Crystals of four elements: maximum atomic spin moments

The table below gives the maximum atomic spin moments of 15 crystals of four elements, calculated with LDA in Quantum ESPRESSO 7.5. Before these calculations, the crystal structures were relaxed with PBEsol. Unlike the other values, the mean atomic mass is fixed by the formula and was not calculated.

| crystal | structure | max. spin moment of an atom (μB) | mean atomic mass (u) |
|---|---|---|---|
| Mn2Ni4AuPd | Pmmm | 3.316 | 81 |
| Ca3MnReSe7 | I4mm | 3.267 | 76 |
| MnFe2Ni2Pt3 | Cmmm | 2.998 | 109 |
| Mn4Co2SiGe | P-4m2 | 2.505 | 55 |
| TiTaCrN3 | P-3m1 | 1.697 | 54 |
| BaHfFe2O6 | P4/mmm | 1.689 | 52 |
| Co2NiPt4Ir | P4/mmm | 1.685 | 144 |
| Sr2ZrRuO6 | I4/m | 1.026 | 46 |
| BaCoPtAs2 | I-4m2 | 0.960 | 108 |
| Ba3Sr3Mn2N6 | P-6 | 0.823 | 62 |
| HfVCoSi2 | I-4m2 | 0.733 | 69 |
| CdCuGeO4 | Pmc2_1 | 0.561 | 45 |
| MnCoAs2P2 | P2 | 0.488 | 54 |
| CoCuAgSn | F-43m | 0.398 | 87 |
| Ba3Sr3V2N6 | P-6 | 0.116 | 61 |

Within this set of crystals, the mean atomic mass cannot be read off from the maximum atomic spin moment. A nearly identical maximum atomic spin moment need not mean a similar mean atomic mass, as TiTaCrN3 (1.697 μB, 54 u) and Co2NiPt4Ir (1.685 μB, 144 u) show. The mean maximum atomic spin moment is 2.666 μB for the 3 crystals that contain nickel and 1.189 μB for the remainder.